Recorded below are the lattice parameter c and formation energy of 9 crystals of space group Fmm2. Every value was calculated with rev-vdW-DF2 using CP2K 2026.2.

```
crystal	c (Å)	formation energy (eV/atom)
Si2SnC	9.17	0.4396
Tl4SeS3	11.15	-0.3226
Tl4Se3S	11.42	-0.2884
Li2NbSe2	11.74	-0.6296
VWMoSi6	13.57	-0.3648
TiWMoSi6	13.68	-0.3770
NbVWSi6	13.68	-0.3108
TaNbWSi6	13.87	-0.3223
W2MoSi4Ge2	13.88	-0.1662
```

Of the crystals in the table, Si2SnC has the highest formation energy, at 0.4396 eV/atom, and Li2NbSe2 the lowest, at -0.6296 eV/atom. The formation energy and the lattice parameter c show no evident connection here. The formation energy hardly separates Tl4SeS3 (-0.3226 eV/atom) from TaNbWSi6 (-0.3223 eV/atom), yet the lattice parameter c does, at 11.15 Å and 13.87 Å.